The table covers 10 crystals of space group P-3m1 that contain phosphorus. Its columns give the volume per atom and band gap, computed with PBEsol in VASP 6.6.1.

| crystal | volume per atom (Å³) | band gap (eV) |
|---|---|---|
| SrMg2P2 | 22.754 | 1.321 |
| CaCd2P2 | 21.703 | 0.889 |
| SrCd2P2 | 23.179 | 0.779 |
| BaCd2P2 | 24.760 | 0.766 |
| MgCd2P2 | 20.117 | 0.290 |
| Ta3Nb3P4C2 | 14.203 | 0.000 |
| TaNbP2 | 15.647 | 0.000 |
| Ti4Al2PC | 14.926 | 0.000 |
| Nb4BP2C | 13.558 | 0.000 |
| BaMn2P2 | 18.487 | 0.000 |

Here one element is replaced down its group: MgCd2P2 0.290 eV, CaCd2P2 0.889 eV, SrCd2P2 0.779 eV, BaCd2P2 0.766 eV. The band gap shows no steady rise or fall. Here band gap and volume per atom mostly rise together. A larger band gap usually comes with a larger volume per atom.

SrMg2P2 is an exception. Its band gap is larger than that of BaCd2P2 (1.321 eV against 0.766 eV). Yet its volume per atom is smaller: 22.754 Å³ against 24.760 Å³. For the 3 crystals that contain niobium, the band gap averages 0.000 eV. For all the others it averages 0.578 eV.

Band gaps from PBEsol are usually smaller than measured ones.